# Computed Fermi velocity, density of states near the Fermi level, lattice parameter a and density across crystals with the Heusler structure

For 10 crystals with the Heusler structure, the Fermi velocity, density of states near the Fermi level, lattice parameter a and density were calculated with PBEsol using GPAW 26.7.0, and the table gives the results.

```
crystal,mean Fermi velocity (×10⁵ m/s),DOS within 0.2 eV of the Fermi level (states/eV per atom),a (Å),density (g/cm³)
TiFe2Sn,1.55,0.3,5.97,8.70
LuMgZn2,8.52,0.3,6.63,7.53
LuInAu2,8.99,0.4,6.81,14.37
ScGa2Ru,5.44,0.4,6.22,7.87
MgCo2Si,2.73,0.5,5.65,6.28
Ta2VOs,4.72,0.6,6.27,16.22
LiLuCu2,5.43,0.7,6.38,7.89
Li2LuMg,3.02,1.1,6.99,4.15
Ru2ReSi,2.34,1.4,6.00,12.78
TiAlMo2,3.00,1.5,6.23,7.32
```

Crystals with a higher Fermi velocity mostly have a larger lattice parameter a as well. The tendency fails for ScGa2Ru and Li2LuMg. Although ScGa2Ru has the higher Fermi velocity, 5.44 ×10⁵ m/s against 3.02 ×10⁵ m/s, its lattice parameter a of 6.22 Å is smaller than the 6.99 Å of Li2LuMg. Split by whether they contain lutetium, the crystals differ in mean lattice parameter a: 6.70 Å for those 4, 6.06 Å for the others. Li2LuMg has the largest lattice parameter a, 6.99 Å, while MgCo2Si has the smallest, 5.65 Å.